### Calculated density of states near the Fermi level, lattice parameter c and mean nearest-neighbour distance of crystals of the NiAs type

I run PBE calculations in VASP for 17 crystals of the NiAs type, and the table shows the resulting density of states near the Fermi level, lattice parameter c and mean nearest-neighbour distance. Unlike the other columns, the mean atomic mass follows directly from the formula.

```json
[
  {"crystal": "CrN", "DOS within 0.2 eV of the Fermi level (states/eV per atom)": 0.75, "c (Å)": 5.142, "mean atomic mass (u)": 33.00, "mean nearest-neighbour distance (Å)": 2.02},
  {"crystal": "MoC", "DOS within 0.2 eV of the Fermi level (states/eV per atom)": 0.39, "c (Å)": 5.716, "mean atomic mass (u)": 53.98, "mean nearest-neighbour distance (Å)": 2.21},
  {"crystal": "WC", "DOS within 0.2 eV of the Fermi level (states/eV per atom)": 0.29, "c (Å)": 5.758, "mean atomic mass (u)": 97.93, "mean nearest-neighbour distance (Å)": 2.22},
  {"crystal": "CrP", "DOS within 0.2 eV of the Fermi level (states/eV per atom)": 0.63, "c (Å)": 5.987, "mean atomic mass (u)": 41.48, "mean nearest-neighbour distance (Å)": 2.32},
  {"crystal": "HfC", "DOS within 0.2 eV of the Fermi level (states/eV per atom)": 0.23, "c (Å)": 5.758, "mean atomic mass (u)": 95.25, "mean nearest-neighbour distance (Å)": 2.37},
  {"crystal": "MoP", "DOS within 0.2 eV of the Fermi level (states/eV per atom)": 0.44, "c (Å)": 6.438, "mean atomic mass (u)": 63.46, "mean nearest-neighbour distance (Å)": 2.46},
  {"crystal": "RuGe", "DOS within 0.2 eV of the Fermi level (states/eV per atom)": 0.62, "c (Å)": 6.066, "mean atomic mass (u)": 86.85, "mean nearest-neighbour distance (Å)": 2.51},
  {"crystal": "CoRh", "DOS within 0.2 eV of the Fermi level (states/eV per atom)": 1.38, "c (Å)": 8.407, "mean atomic mass (u)": 80.92, "mean nearest-neighbour distance (Å)": 2.60},
  {"crystal": "NiTe", "DOS within 0.2 eV of the Fermi level (states/eV per atom)": 0.64, "c (Å)": 5.290, "mean atomic mass (u)": 93.15, "mean nearest-neighbour distance (Å)": 2.66},
  {"crystal": "BeTe", "DOS within 0.2 eV of the Fermi level (states/eV per atom)": 0.16, "c (Å)": 6.030, "mean atomic mass (u)": 68.31, "mean nearest-neighbour distance (Å)": 2.69},
  {"crystal": "LiAu", "DOS within 0.2 eV of the Fermi level (states/eV per atom)": 0.25, "c (Å)": 5.426, "mean atomic mass (u)": 101.95, "mean nearest-neighbour distance (Å)": 2.69},
  {"crystal": "ZnAu", "DOS within 0.2 eV of the Fermi level (states/eV per atom)": 0.26, "c (Å)": 5.459, "mean atomic mass (u)": 131.18, "mean nearest-neighbour distance (Å)": 2.70},
  {"crystal": "MnPd", "DOS within 0.2 eV of the Fermi level (states/eV per atom)": 0.67, "c (Å)": 8.548, "mean atomic mass (u)": 80.68, "mean nearest-neighbour distance (Å)": 2.71},
  {"crystal": "PtSb", "DOS within 0.2 eV of the Fermi level (states/eV per atom)": 0.48, "c (Å)": 5.537, "mean atomic mass (u)": 158.42, "mean nearest-neighbour distance (Å)": 2.79},
  {"crystal": "ErS", "DOS within 0.2 eV of the Fermi level (states/eV per atom)": 2.79, "c (Å)": 6.779, "mean atomic mass (u)": 99.66, "mean nearest-neighbour distance (Å)": 2.82},
  {"crystal": "ZrTe", "DOS within 0.2 eV of the Fermi level (states/eV per atom)": 0.39, "c (Å)": 7.934, "mean atomic mass (u)": 109.41, "mean nearest-neighbour distance (Å)": 2.94},
  {"crystal": "DyBi", "DOS within 0.2 eV of the Fermi level (states/eV per atom)": 2.21, "c (Å)": 7.987, "mean atomic mass (u)": 185.74, "mean nearest-neighbour distance (Å)": 3.24}
]
```

The mean nearest-neighbour distance and the mean atomic mass mostly go together. A larger mean nearest-neighbour distance usually comes with a higher mean atomic mass. Compare BeTe with WC. The mean nearest-neighbour distance is 2.69 Å for BeTe and 2.22 Å for WC. The mean atomic mass is 68.31 u and 97.93 u. So BeTe has the larger mean nearest-neighbour distance and yet the lower mean atomic mass. Compare BeTe and ZnAu. Their mean nearest-neighbour distance is nearly equal, 2.69 Å against 2.70 Å, yet the mean atomic mass is 68.31 u for the one and 131.18 u for the other. DyBi has the largest mean nearest-neighbour distance in the table, 3.24 Å, and CrN the smallest, 2.02 Å.